Calculations with r2SCAN+rVV10 in VASP were made for 9 crystals of three elements, and the band gap, maximum atomic spin moment and mean nearest-neighbour distance obtained from them are listed below. The mean atomic mass listed in the table followed from the formula alone, not from the calculations.

| crystal | structure | band gap (eV) | max. spin moment of an atom (μB) | mean atomic mass (u) | mean nearest-neighbour distance (Å) |
|---|---|---|---|---|---|
| FeBiTe3 | cubic perovskite | 0.000 | 2.79 | 129.5 | 2.7932 |
| MnFePt2 | I-4m2 | 0.000 | 3.93 | 125.2 | 2.6456 |
| ReSnSe4 | P2/m | 0.000 | 1.77 | 103.5 | 2.5621 |
| KMnSb | P4/nmm | 1.236 | 4.20 | 71.9 | 3.0358 |
| BiFeO3 | R3m | 1.600 | 3.95 | 62.6 | 1.9728 |
| VPtS4 | P-3m1 | 0.000 | 1.30 | 62.4 | 2.3834 |
| MnSb2S4 | C2/m | 1.032 | 4.39 | 61.0 | 2.5109 |
| ReTe2Cl12 | P-1 | 1.368 | 2.39 | 57.8 | 2.3446 |
| NaCrO2 | C2/m | 2.590 | 2.82 | 26.7 | 2.0890 |

The mean atomic mass of BiFeO3, 62.6 u, lay close to that of VPtS4, 62.4 u. Their band gap, on the other hand, was clearly different: 1.600 eV against 0.000 eV. As a tendency, the band gap decreased across the table as the mean atomic mass increased.

This did not hold for KMnSb and VPtS4. The mean atomic mass of KMnSb was higher (71.9 u against 62.4 u), while its band gap was larger (1.236 eV against 0.000 eV). The comparison of BiFeO3 with MnSb2S4 gave one more exception. In spite of the higher mean atomic mass of BiFeO3, 62.6 u compared with 61.0 u, its band gap of 1.600 eV was larger than the 1.032 eV of MnSb2S4.